# Computed density, lattice parameter a and formation energy for crystals of space group P-4m2 that contain nitrogen

This memo covers 10 crystals of space group P-4m2 that contain nitrogen. Their density, lattice parameter a and formation energy come from TPSS calculations run in VASP and are given in the table that follows.

```
crystal   density (g/cm³)  a (Å)  formation energy (eV/atom)
KYMgN2              2.718   4.15                       -0.69
AlPN2               3.308   3.42                       -0.04
AlBN2               3.349   2.81                       -1.06
GaAlN2              4.678   3.16                       -0.99
ScInN2              5.096   3.54                       -0.77
YGaN2               5.223   3.49                       -0.82
HfTiN2F2            7.556   3.57                       -2.10
ZrHfN2F2            8.087   3.65                       -2.36
HfSnN2F2            8.415   3.65                       -1.63
HfMoN2F2            8.531   3.61                       -1.53
```

Of the crystals listed, HfMoN2F2 has the highest density (8.531 g/cm³) and KYMgN2 has the lowest density (2.718 g/cm³). The table shows an inverse tendency between formation energy and density. A higher formation energy mostly comes with a lower density.

ScInN2 and AlBN2 go against this tendency. The formation energy of ScInN2 (-0.77 eV/atom) is higher than that of AlBN2 (-1.06 eV/atom), yet its density (5.096 g/cm³) is higher than the density of AlBN2 (3.349 g/cm³). Splitting the table by whether the crystals contain fluorine gives a mean density of 8.147 g/cm³ for those 4 crystals and 4.062 g/cm³ for the rest.